Poisson's ratio and density of crystals of space group P6_3/mmc

This table holds Poisson's ratio and density for 7 crystals of space group P6_3/mmc. The calculations used EAM as implemented in LAMMPS.

| crystal | Poisson's ratio | density (g/cm³) |
|---|---|---|
| Au | 0.420 | 19.232 |
| Ag3Pt | 0.360 | 13.398 |
| Pd | 0.382 | 11.961 |
| Ni2Mo | 0.330 | 9.238 |
| TiAg3 | 0.366 | 8.877 |
| CoCu3 | 0.323 | 8.815 |
| Mg | 0.287 | 1.776 |

The highest density is found for Au (19.232 g/cm³), the lowest density for Mg (1.776 g/cm³). Crystals with a higher density mostly have a higher Poisson's ratio as well. Compare Ag3Pt and Pd. Ag3Pt has a higher density (13.398 g/cm³, against 11.961 g/cm³ for Pd), but a lower Poisson's ratio (0.360, against 0.382).